# Films with (100) faces compared by surface energy and work function

For 8 films with (100) faces, the following table gives the surface energy and work function. All values were calculated with PBE, using GPAW.

| crystal | crystal structure | film | surface energy (J/m²) | work function (eV) |
|---|---|---|---|---|
| Pd4S(100) | P-42_1c | 5.2 Å | 0.87 | 5.068 |
| RuTeSe(100) | Pmn2_1 | 3.9 Å | 0.80 | 4.784 |
| CoNi4Si10(100) | C2/m | 11.0 Å | 1.41 | 4.776 |
| Ru2SiGe(100) | P2_1 | 4.8 Å | 1.65 | 4.530 |
| TiSi2(100) | Cmcm | 5.3 Å | 2.05 | 4.476 |
| Al2Ru(100) | I4/mmm | 4.7 Å | 2.47 | 4.363 |
| ZrGa3(100) | I4/mmm | 4.0 Å | 1.29 | 3.881 |
| TiW2(100) | C2/m | 7.8 Å | 2.91 | 3.683 |

On the whole, the surface energy is lower where the work function is larger, though the tendency is not without exceptions. Compare Ru2SiGe(100) with ZrGa3(100). The work function of Ru2SiGe(100) is 4.530 eV, that of ZrGa3(100) 3.881 eV, and yet the surface energy of Ru2SiGe(100) (1.65 J/m²) is higher than that of ZrGa3(100) (1.29 J/m²). No crystal in the table exceeds TiW2(100) in surface energy, which reaches 2.91 J/m² there, and none falls below RuTeSe(100), at 0.80 J/m².